This table holds calculated lattice parameter c and bulk modulus for 13 crystals of space group P4/mmm that contain nitrogen. The method is PBE, the program CP2K.

| crystal | c (Å) | bulk modulus (GPa) |
|---|---|---|
| ScBN2 | 4.22 | 201 |
| TiNbN2 | 4.34 | 290 |
| ScAlN2 | 4.35 | 213 |
| InAlN2 | 4.46 | 192 |
| HfNbN2 | 4.49 | 287 |
| GaInN2 | 4.54 | 169 |
| YAlN2 | 4.59 | 173 |
| HfGeN2 | 4.61 | 189 |
| K2CaIN | 4.62 | 20 |
| YSc2InN4 | 4.69 | 173 |
| Na2CaIN | 4.74 | 32 |
| Sc2InBiN4 | 4.79 | 155 |
| CaAg2IN | 5.04 | 60 |

- The highest bulk modulus in the table belongs to TiNbN2, 290 GPa, the lowest to K2CaIN, 20 GPa.
- In most cases, the crystals with the larger lattice parameter c have the lower bulk modulus.
- One exception is Sc2InBiN4. Its lattice parameter c is larger than that of K2CaIN, 4.79 Å against 4.62 Å, but its bulk modulus is higher, 155 GPa against 20 GPa.
- Averaged over the 3 crystals that contain calcium, the bulk modulus is 37 GPa, against 204 GPa for the others.